The distance to the site's neighbours, change in volume per atom and maximum gap near the Fermi level given here for 9 point defects in crystals that contain nitrogen are calculated values, obtained with PBE in VASP.

```
crystal    crystal structure                      defect  mean distance to neighbours (Å)  change in volume (%)  max. gap near the Fermi level (eV)
ScAlN2                  R-3m  Si-doped, cell of 32 atoms                           2.0132                −0.948                                0.47
Ge3N4                  I-43d  Hf-doped, cell of 28 atoms                           2.0338                 2.509                                1.34
GaAlN2                  R-3m                     12.5% C                           2.0974                 1.847                                1.38
Sc2GaInN4               P2/m  Zn-doped, cell of 32 atoms                           2.3098                 0.465                                1.71
AlGa2N3                   R3                     16.7% S                           2.3531                14.845                                1.86
AlCuNCl                 P3m1                    11.1% Zn                           2.0093                 1.891                                1.88
Al5GaN6                   Cm                     16.7% O                           1.9939                 2.665                                2.44
Al2GaN3                   Cm   S-doped, cell of 36 atoms                           2.2777                 4.794                                2.77
BN               zinc blende                     3.7% Zn                           1.8236                 3.099                                3.94
```

The largest maximum gap near the Fermi level in the table is found for BN with 3.7% Zn (3.94 eV), the smallest for Si-doped ScAlN2 (0.47 eV). As a rule, crystals whose maximum gap near the Fermi level is larger also have a larger change in volume per atom. One departure is seen for Zn-doped Sc2GaInN4, whose maximum gap near the Fermi level of 1.71 eV is larger than the 1.34 eV of Hf-doped Ge3N4, while its change in volume per atom of 0.465 % is smaller than the 2.509 % of Hf-doped Ge3N4. Likewise, Al5GaN6 with 16.7% O is found to have a larger maximum gap near the Fermi level than AlGa2N3 with 16.7% S, 2.44 eV as opposed to 1.86 eV, while its change in volume per atom is nevertheless smaller, with 2.665 % for Al5GaN6 with 16.7% O and 14.845 % for AlGa2N3 with 16.7% S. AlGa2N3 with 16.7% S and AlCuNCl with 11.1% Zn are nearly alike in maximum gap near the Fermi level (1.86 eV and 1.88 eV) yet differ clearly in change in volume per atom (14.845 % and 1.891 %).